## Computed effective hole mass and minimum direct gap for crystals that contain molybdenum

Using GPAW at the PBE level, the effective hole mass and minimum direct gap were worked out for 9 crystals that contain molybdenum, as the table shows. The atomic positions and cells came from an earlier relaxation with rev-vdW-DF2. The average atomic mass came from the formula alone, not from the calculations.

\begin{tabular}{lrrr}
\hline
crystal & hole mass (mₑ) & minimum direct gap (eV) & mean atomic mass (u) \\
\hline
WMo3Te5S3 (Pm) & 2.1 & 0.95 & 100 \\
Mo4Te7Se (P3m1) & 1.6 & 0.64 & 113 \\
W2Mo2TeSe7 (P3m1) & 1.5 & 0.86 & 103 \\
WMoTe4 (Cc) & 1.4 & 0.90 & 132 \\
W2Mo2Te7Se (P3m1) & 1.3 & 0.65 & 128 \\
MoTeSe (P6\_3mc) & 1.2 & 1.22 & 101 \\
WMo3Te5Se3 (P3m1) & 1.0 & 0.59 & 112 \\
MoSe2 (P6\_3/mmc) & 1.0 & 1.38 & 85 \\
WMo3S8 (Pmm2) & 0.8 & 1.45 & 61 \\
\hline
\end{tabular}

Crystals with a larger minimum direct gap mostly had a lower mean atomic mass. One exception was WMoTe4 compared with WMo3Te5Se3. Its minimum direct gap was larger, at 0.90 eV versus 0.59 eV, but its mean atomic mass, at 132 u, was higher than the 112 u of WMo3Te5Se3. No crystal in the table exceeded the minimum direct gap of WMo3S8, which came to 1.45 eV, and none fell below the 0.59 eV of WMo3Te5Se3.